Calculated values of the gap between filled and empty levels and distance to the site's neighbours are presented for 8 sulfur-doped crystals. The calculations were carried out with VASP at the PBE+D3(BJ) level.

| crystal | crystal structure | defect | gap between filled and empty levels (eV) | mean distance to neighbours (Å) |
|---|---|---|---|---|
| CdI2 | P6_3mc | S-doped, cell of 24 atoms | 0.00 | 2.59 |
| Ga3InTe4 | P3m1 | S-doped, cell of 32 atoms | 0.26 | 2.55 |
| Hg3AsSe4I | P6_3mc | S-doped, cell of 36 atoms | 1.15 | 2.50 |
| TiPI | P3m1 | S-doped, cell of 27 atoms | 0.00 | 2.42 |
| WSe2 | P6_3/mmc | S-doped, cell of 24 atoms | 0.86 | 2.41 |
| Mo4Te3Se5 | P3m1 | S-doped, cell of 36 atoms | 0.36 | 2.41 |
| Ga4TeSe3 | P3m1 | S-doped, cell of 32 atoms | 0.58 | 2.40 |
| GaBPN | P-6m2 | S-doped, cell of 36 atoms | 0.00 | 2.23 |

Comparison of the distance to the site's neighbours with the gap between filled and empty levels reveals no consistent trend across these crystals. Of the crystals considered, S-doped CdI2 has the largest distance to the site's neighbours, at 2.59 Å, whereas S-doped GaBPN has the smallest, at 2.23 Å.